Table of shear modulus, longitudinal speed of sound and transverse speed of sound for crystals that contain lead

For 11 crystals that contain lead, the shear modulus, longitudinal speed of sound and transverse speed of sound were calculated with rev-vdW-DF2, using VASP, and are listed below. Unlike the other columns, the mean atomic mass comes directly from the formula.

| crystal | shear modulus (GPa) | mean atomic mass (u) | longitudinal speed of sound (km/s) | transverse speed of sound (km/s) |
|---|---|---|---|---|
| PbTe (rock salt) | 25.2 | 167 | 3.06 | 1.8 |
| Pb4Te3Se (Pm-3m) | 25.6 | 161 | 3.10 | 1.8 |
| Pb2TeSe (P4/mmm) | 26.1 | 155 | 3.17 | 1.8 |
| Pb4TeSe3 (Pm-3m) | 26.7 | 149 | 3.21 | 1.8 |
| PbSe (NiAs type) | 23.2 | 143 | 3.15 | 1.7 |
| PbS (NiAs type) | 25.8 | 120 | 3.46 | 1.9 |
| PbS (rock salt) | 31.7 | 120 | 3.63 | 2.1 |
| HgPbS2 (R3m) | 8.9 | 118 | 2.66 | 1.1 |
| Ag2PbPI (P3m1) | 15.6 | 116 | 2.92 | 1.5 |
| MgPb2S3 (P-3m1) | 32.4 | 89 | 4.11 | 2.3 |
| PbTiO3 (P4mm) | 47.8 | 61 | 4.29 | 2.5 |

As a tendency, the crystals with the higher longitudinal speeds of sound also have the higher shear moduli. Compared with PbTe, PbSe has a higher longitudinal speed of sound (3.15 km/s against 3.06 km/s) but a shear modulus that is lower (23.2 GPa against 25.2 GPa). This pair runs against the tendency. PbTiO3 shows the highest shear modulus in the table, 47.8 GPa. The lowest shear modulus, 8.9 GPa, belongs to HgPbS2.